For 9 films that contain silicon, the table gives the surface energy and mean nearest-neighbour distance as calculated with MACE-MPA-0 in MACE 0.3.16.

```
crystal         crystal structure    film  surface energy (J/m²)  mean nearest-neighbour distance (Å)
SiC2(11-20)                  P3m1   8.8 Å                    1.2                                1.676
SiO2(001)                P4_2/mnm   8.1 Å                    2.6                                1.713
TaSi2BiO8(100)              I-4m2   6.9 Å                    0.5                                1.739
MnFe2Si(110)              Heusler   5.8 Å                    2.2                                2.388
Rh3Si2(0001)                P-3m1  15.1 Å                    1.8                                2.400
Li2Si(11-20)                 R-3m   6.5 Å                    0.6                                2.480
TiSi2(010)                   Fddd   8.2 Å                    2.0                                2.531
WSi2(100)                  I4/mmm   6.5 Å                    2.7                                2.540
ThSi2(110)               I4_1/amd   5.8 Å                    1.0                                2.601
```

No clear relation between mean nearest-neighbour distance and surface energy appears in these data. Of all entries, WSi2(100) has the highest surface energy and TaSi2BiO8(100) the lowest surface energy, with 2.7 J/m² and 0.5 J/m².